# Crystals with the fcc structure, computed Poisson's ratio, mean nearest-neighbour distance, product of resistivity and mean free path and density of states near the Fermi level

The table below lists the Poisson's ratio, mean nearest-neighbour distance, product of resistivity and mean free path and density of states near the Fermi level of 12 crystals with the fcc structure, calculated with PBEsol in Quantum ESPRESSO 7.5.

| crystal | Poisson's ratio | mean nearest-neighbour distance (Å) | resistivity × mean free path (×10⁻¹⁶ Ω m²) | DOS within 0.2 eV of the Fermi level (states/eV per atom) |
|---|---|---|---|---|
| K | 0.36 | 4.646 | 21.333 | 0.75 |
| Y | 0.25 | 3.516 | 10.267 | 1.46 |
| Li | 0.32 | 3.056 | 9.369 | 0.50 |
| Ag | 0.37 | 2.868 | 8.335 | 0.26 |
| Au | 0.43 | 2.883 | 8.334 | 0.28 |
| Pb | 0.38 | 3.484 | 8.019 | 0.49 |
| Cu | 0.34 | 2.518 | 6.489 | 0.30 |
| Ti | 0.35 | 2.868 | 5.270 | 1.65 |
| Co | 0.29 | 2.451 | 4.447 | 1.12 |
| Ru | 0.26 | 2.663 | 3.467 | 1.05 |
| Pt | 0.39 | 2.767 | 3.444 | 1.79 |
| Tc | 0.29 | 2.708 | 3.431 | 1.07 |

In most cases, a crystal with a larger product of resistivity and mean free path also has a larger mean nearest-neighbour distance. Cu and Pt run against this tendency. Cu has the larger product of resistivity and mean free path of the two (6.489 ×10⁻¹⁶ Ω m² against 3.444 ×10⁻¹⁶ Ω m²), yet its mean nearest-neighbour distance is smaller (2.518 Å against 2.767 Å). Of the crystals in the table, K has the largest product of resistivity and mean free path (21.333 ×10⁻¹⁶ Ω m²) and Tc the smallest (3.431 ×10⁻¹⁶ Ω m²).